### Computed distance to the site's neighbours and change in volume per atom across point defects in crystals that contain nitrogen

The table below lists distance to the site's neighbours and change in volume per atom for 11 point defects in crystals that contain nitrogen, all calculated with PET-OMat-S in UPET 0.3.1.

| crystal | crystal structure | defect | mean distance to neighbours (Å) | change in volume (%) |
|---|---|---|---|---|
| Ga2In4As4PN | C222 | 25% S | 2.58 | 0.00 |
| Hf3N4 | I-43d | 8.33% Pd | 2.40 | 0.49 |
| MoN | P6_3/mmc | Gd-doped, cell of 32 atoms | 2.33 | 2.23 |
| ZrTi2CN2 | I4mm | B-doped, cell of 30 atoms | 2.26 | 1.28 |
| TiN | rock salt | Na-doped, cell of 54 atoms | 2.22 | 0.31 |
| Si3Ge3N8 | R3 | Bi-doped, cell of 28 atoms | 2.21 | 6.09 |
| CrMo7N8 | Cm | C-doped, cell of 32 atoms | 2.15 | 0.32 |
| AlIn5N6 | P-4m2 | 8.33% C | 2.11 | 1.16 |
| GaAl3N4 | P3m1 | Fe-doped, cell of 32 atoms | 1.97 | 0.26 |
| Ge3N4 | Fd-3m | V-doped, cell of 28 atoms | 1.89 | 0.46 |
| Ge3Sn3N8 | C2 | Al-doped, cell of 28 atoms | 1.88 | 0.09 |

Ga2In4As4PN with 25% S has the largest distance to the site's neighbours here (2.58 Å), and Al-doped Ge3Sn3N8 the smallest (1.88 Å). No clear trend links distance to the site's neighbours to change in volume per atom in this set. Between Na-doped TiN and Bi-doped Si3Ge3N8 there is little difference in distance to the site's neighbours (2.22 Å vs. 2.21 Å), but a clear one in change in volume per atom (0.31 % vs. 6.09 %).